# Calculated maximum atomic spin moment and maximum gap near the Fermi level of point defects in crystals that contain silicon

Here I report calculated maximum atomic spin moment and maximum gap near the Fermi level for 13 point defects in crystals that contain silicon. All values come from HSE06 calculations carried out in VASP 6.6.1. All structures were relaxed with PBEsol prior to the calculations reported here.

```
crystal    crystal structure                                      defect  max. spin moment of an atom (μB)  max. gap near the Fermi level (eV)
MgSiO3                  Cmcm                  Ga-doped, cell of 30 atoms                              0.12                               5.896
Si5GeN8                  I-4                  Ga-doped, cell of 28 atoms                              0.09                               4.390
SiGeN2O                   Cm                                      25% Al                              0.30                               3.738
SiGe3O8                 Immm                                     11.1% B                              0.35                               3.705
SiO2                  P3_221                                     16.7% N                              0.58                               3.648
LuNbSi2O8              I-4m2                  Ga-doped, cell of 36 atoms                              0.22                               3.468
Si4GeSnN8                 Pm                  Ga-doped, cell of 28 atoms                              0.31                               3.233
Si2GeN4                   Pm  Ge vacancy (site 2 of 2), cell of 27 atoms                              0.79                               3.199
Si3N4                 P6_3/m   N vacancy (site 1 of 2), cell of 41 atoms                              0.11                               3.132
Zn4SiSnO8                I-4                Zn vacancy, cell of 27 atoms                              0.66                               2.410
Si3Ge3N8                  R3                Si vacancy, cell of 27 atoms                              0.57                               1.828
HfSiC2                  P3m1                  Ga-doped, cell of 32 atoms                              0.21                               0.783
SiGe                    P3m1                   P-doped, cell of 36 atoms                              0.04                               0.523
```

Of all entries, the Ge vacancy in Si2GeN4 has the largest maximum atomic spin moment (0.79 μB) and P-doped SiGe the smallest (0.04 μB). In these data, knowing the maximum gap near the Fermi level of a crystal says little about its maximum atomic spin moment. Ga-doped Si4GeSnN8 and the Ge vacancy in Si2GeN4 have nearly the same maximum gap near the Fermi level (3.233 eV and 3.199 eV) but clearly different maximum atomic spin moments (0.31 μB and 0.79 μB).